For 19 films that contain aluminium, the band gap, ionisation energy and electron affinity were calculated with PBEsol using GPAW 26.7.0 and are given below. Prior to these calculations, the structures were relaxed with PBE.

| crystal | crystal structure | film | band gap (eV) | ionisation energy (eV) | electron affinity (eV) |
|---|---|---|---|---|---|
| GaAlN2(10-10) | R-3m | 4.3 Å | 0.2 | 3.980 | 3.8 |
| Al10Ga5Sb6As9(100) | – | 10 Å, Sb at the surface | 0.3 | 4.700 | 4.4 |
| Al2Ga2AsN3(010) | Cm | 8.4 Å | 0.9 | 4.890 | 4.0 |
| AlInSbAs(11-20) | R3m | 8.8 Å | 0.9 | 4.985 | 4.1 |
| GaAlSb2(11-20) | R3m | 4.4 Å | 1.2 | 5.037 | 3.9 |
| Al5In2N7(11-20) | – | 11 Å, In at the surface | 1.3 | 5.173 | 3.9 |
| Al5GaAs6(10-10) | P31m | 18.2 Å | 1.2 | 5.237 | 4.0 |
| Al2PN(11-20) | R3m | 6.9 Å | 1.3 | 5.309 | 4.0 |
| Al2GaAsP2(010) | Imm2 | 11.8 Å | 1.0 | 5.331 | 4.3 |
| Al4GaAs5(100) | Imm2 | 6.1 Å | 0.3 | 5.340 | 5.0 |
| Al10Ga5As9P6(100) | – | 10 Å, P at the surface | 0.8 | 5.350 | 4.6 |
| Al2AsP(010) | Cm | 6.0 Å | 0.3 | 5.461 | 5.2 |
| AlInP2(11-20) | R3m | 10.1 Å | 1.1 | 5.478 | 4.4 |
| GaAlP2(11-20) | P3m1 | 7.8 Å | 1.8 | 5.658 | 3.9 |
| AlGa2InP4(010) | Cm | 4.0 Å | 2.0 | 5.791 | 3.8 |
| AlGa2P3(11-20) | P3m1 | 3.9 Å | 2.0 | 5.800 | 3.8 |
| AlN(11-20) | wurtzite | 6.3 Å | 2.8 | 5.891 | 3.1 |
| ScAl2Ga3N6(10-10) | P31m | 14.6 Å | 2.2 | 6.000 | 3.8 |
| Al2O3(11-20) | R3m | 10.6 Å | 3.3 | 6.749 | 3.5 |

Crystals with a larger electron affinity tend to have a smaller band gap. The tendency is not followed by AlInP2(11-20) and GaAlN2(10-10). Although the electron affinity of AlInP2(11-20) is larger (4.4 eV against 3.8 eV), its band gap is larger than that of GaAlN2(10-10) (1.1 eV against 0.2 eV). For the 8 crystals that contain arsenic, the mean band gap amounts to 0.7 eV. For all others it is 1.7 eV.